Here you will find calculated values of the effective electron mass and band gap for 8 crystals that contain potassium. The calculations were done with LDA (VWN) in FLEUR MaX-R8.1. Structural relaxation was done beforehand with r2SCAN, and the values here were calculated on those structures. The column with the mean atomic mass is derived from the formula of each crystal rather than calculated.

```
crystal,structure,electron mass (mₑ),mean atomic mass (u),band gap (eV)
K4AgAuBi2,C2/m,0.2,109.90,0.78
KScTi2O6,Fm-3m,0.5,27.58,1.14
KTi2BiO6,Fm-3m,0.3,43.98,1.41
KLaTi2O6,Fm-3m,0.6,36.97,1.70
K2O,antifluorite,0.4,31.40,1.71
K2NaRhF6,Fm-3m,1.8,31.81,1.83
K2Se,antifluorite,0.3,52.39,1.89
K2Te,antifluorite,0.3,68.60,1.94
```

In most cases, a crystal whose effective electron mass is larger has a mean atomic mass that is lower, although there are exceptions. Not every pair follows the trend. KLaTi2O6, whose effective electron mass is larger than that of K2O (0.6 mₑ versus 0.4 mₑ), has a mean atomic mass of 36.97 u, which is higher than the 31.40 u found for K2O. Of all crystals in the table, K2NaRhF6 has the largest effective electron mass (1.8 mₑ) and K4AgAuBi2 the smallest (0.2 mₑ). Calculations of this kind do not show whether all of these crystals can be made, and some of them exist only on paper.